## Crystals that contain titanium: formation energy, mean nearest-neighbour distance and density

For 9 crystals that contain titanium we computed the formation energy, mean nearest-neighbour distance and density with PBE in VASP 6.6.1, and the results are collected in the table. We list the mean atomic mass as well, but it is fixed by the formula and not computed in these runs.

| crystal | structure | mean atomic mass (u) | formation energy (eV/atom) | mean nearest-neighbour distance (Å) | density (g/cm³) |
|---|---|---|---|---|---|
| TiTa | Cmmm | 114 | 0.0645 | 2.841 | 10.75 |
| HfTiGe2 | Pmmn | 93 | -0.4596 | 2.668 | 8.75 |
| TiTaSiGe | Cm | 82 | -0.3378 | 2.593 | 8.53 |
| Ti2CrMo3N6 | P-31m | 43 | -0.8350 | 2.117 | 7.47 |
| TiInN2 | C2/m | 48 | -0.4527 | 2.154 | 6.87 |
| TiReSnTe6 | Cm | 124 | -0.2250 | 2.773 | 6.69 |
| Zr2TiGeO8 | Pmmm | 36 | -2.8123 | 1.986 | 5.10 |
| ZrTiH2 | Pmm2 | 35 | -0.3740 | 1.939 | 5.07 |
| Ti3C2F | P-4m2 | 31 | -0.8915 | 2.195 | 4.41 |

The formation energy spans the range from -2.8123 eV/atom for Zr2TiGeO8 to 0.0645 eV/atom for TiTa. Crystals with a higher mean atomic mass tend to have a higher formation energy as well, though this is not a strict rule.

The tendency does not hold for HfTiGe2 and ZrTiH2. The mean atomic mass of HfTiGe2 is higher, 93 u compared with 35 u, but its formation energy, -0.4596 eV/atom, is lower than that of ZrTiH2, -0.3740 eV/atom. If we split the table into the 3 crystals that contain germanium and the rest, the mean formation energy comes out at -1.2032 eV/atom and -0.4523 eV/atom respectively.